**Calculated values of band gap, electron affinity and ionisation energy for sheets that contain sulfur**

All values in the table below are results of calculations with rev-vdW-DF2 in CP2K. They give the band gap, electron affinity and ionisation energy of 6 sheets that contain sulfur. All calculations use structures relaxed beforehand with PBE+D3(BJ).

```
crystal             form  band gap (eV)  electron affinity (eV)  ionisation energy (eV)
ZnPS3       single layer          2.156                   3.811                    5.97
Zr2HfS6     single layer          1.124                   5.565                    6.69
ZrHfS4      single layer          1.123                   5.475                    6.60
HfPtS4          2 layers          0.988                   5.200                    6.19
Hf3Se5S         2 layers          0.601                   5.161                    5.76
ZrHf2Se4S2  single layer          0.559                   5.309                    5.87
```

A larger electron affinity goes, as a rule, with a higher ionisation energy. Of Hf3Se5S and ZnPS3, it is Hf3Se5S that has the larger electron affinity (5.161 eV, against 3.811 eV for ZnPS3). Its ionisation energy, however, is lower: 5.76 eV against 5.97 eV. Of the crystals listed, 3 contain zirconium. Their mean electron affinity is 5.450 eV, while that of the others is 4.724 eV.